Crystals that contain lead: band gap and mean nearest-neighbour distance

Here are the band gap and mean nearest-neighbour distance for 15 crystals that contain lead. All values were calculated with optB88-vdW, using SIESTA.

| crystal | band gap (eV) | mean nearest-neighbour distance (Å) |
|---|---|---|
| GePb4C3 (P3m1) | 0.0 | 2.415 |
| Sn2Pb4P2O13 (Imm2) | 0.7 | 1.955 |
| SrYPb6 (Fm-3m) | 0.0 | 3.519 |
| RhPb (P6/mmm) | 0.0 | 2.843 |
| PbSeO3 (P2_1/m) | 2.7 | 1.946 |
| PbBi2Te4 (I-4m2) | 0.0 | 3.177 |
| SrPb3 (Cu3Au type) | 0.0 | 3.579 |
| SnPbCl6 (Pmma) | 0.0 | 2.751 |
| PbTiO3 (P4mm) | 1.9 | 2.035 |
| PbTiO3 (R3m) | 2.3 | 2.025 |
| MgPb3 (P-6m2) | 0.0 | 3.324 |
| Sr2HfPbO6 (Fm-3m) | 2.1 | 2.247 |
| HfTiPb2S6 (Amm2) | 0.7 | 2.443 |
| SiSnPb2Cl12 (C2) | 1.8 | 2.462 |
| Pb4TeSeS2 (P2/m) | 0.4 | 3.060 |

There is a general tendency for the band gap to fall as the mean nearest-neighbour distance rises, though not in every case. Pb4TeSeS2 and GePb4C3 go against this. The mean nearest-neighbour distance of Pb4TeSeS2 is larger (3.060 Å against 2.415 Å), but its band gap is larger than that of GePb4C3 (0.4 eV against 0.0 eV). The mean nearest-neighbour distance ranges from 1.946 Å for PbSeO3 to 3.579 Å for SrPb3. Some of these crystals exist only on paper, and calculations like these don't show which of them can actually be made.